Values of mean nearest-neighbour distance, band gap and effective electron mass for sheets that contain sulfur

With PBE in VASP 6.6.1, the mean nearest-neighbour distance, band gap and effective electron mass were calculated for 7 sheets that contain sulfur, and the table collects the results.

\begin{tabular}{lrrr}
\hline
crystal & mean nearest-neighbour distance (Å) & band gap (eV) & electron mass (mₑ) \\
\hline
Pd2Pt2TeSe4S3 & 2.345 & 1.312 & 1.33 \\
PdPtTeSe2S & 2.395 & 1.310 & 1.00 \\
W2Mo2Te4SeS3 & 2.535 & 1.180 & 0.78 \\
In3Se2S & 2.627 & 1.469 & 0.20 \\
Sb8Te3S9 & 2.586 & 0.960 & 0.20 \\
InGeBiS4 & 2.636 & 0.302 & 0.19 \\
Bi4TeS5 & 2.821 & 1.043 & 0.14 \\
\hline
\end{tabular}

At the extremes of effective electron mass stand Pd2Pt2TeSe4S3 with 1.33 mₑ and Bi4TeS5 with 0.14 mₑ. Crystals with a larger effective electron mass tend to have a smaller mean nearest-neighbour distance.